# Computed effective hole mass and band gap in a set of crystals that contain bromine

The table below lists effective hole mass and band gap for 7 crystals that contain bromine, calculated with PBEsol in PySCF 2.15.1. The crystal structures had been relaxed beforehand with a different method, r2SCAN. Calculations of this kind do not show whether all of these crystals can be made, and some of them exist only on paper.

\begin{tabular}{lrrr}
\hline
crystal & structure & hole mass (mₑ) & band gap (eV) \\
\hline
K3MoBr6 & Fm-3m & 2.19 & 1.356 \\
CsCaIBr2 & P4/mmm & 1.15 & 4.003 \\
CsAuBr3 & I4/mmm & 0.18 & 0.559 \\
CsPbBrCl2 & P4/mmm & 0.15 & 1.457 \\
CsPbI2Br & P4/mmm & 0.12 & 1.186 \\
CsGeI2Br & P4/mmm & 0.04 & 0.395 \\
CsGeBr3 & cubic perovskite & 0.04 & 0.440 \\
\hline
\end{tabular}

Among these crystals the band gap is largest for CsCaIBr2 (4.003 eV) and smallest for CsGeI2Br (0.395 eV). A larger band gap mostly goes together with a larger effective hole mass in this table. CsCaIBr2 and K3MoBr6 do not follow the tendency. The band gap is 4.003 eV for CsCaIBr2 and 1.356 eV for K3MoBr6, so larger for CsCaIBr2, while the effective hole mass of CsCaIBr2 (1.15 mₑ) is smaller than that of K3MoBr6 (2.19 mₑ).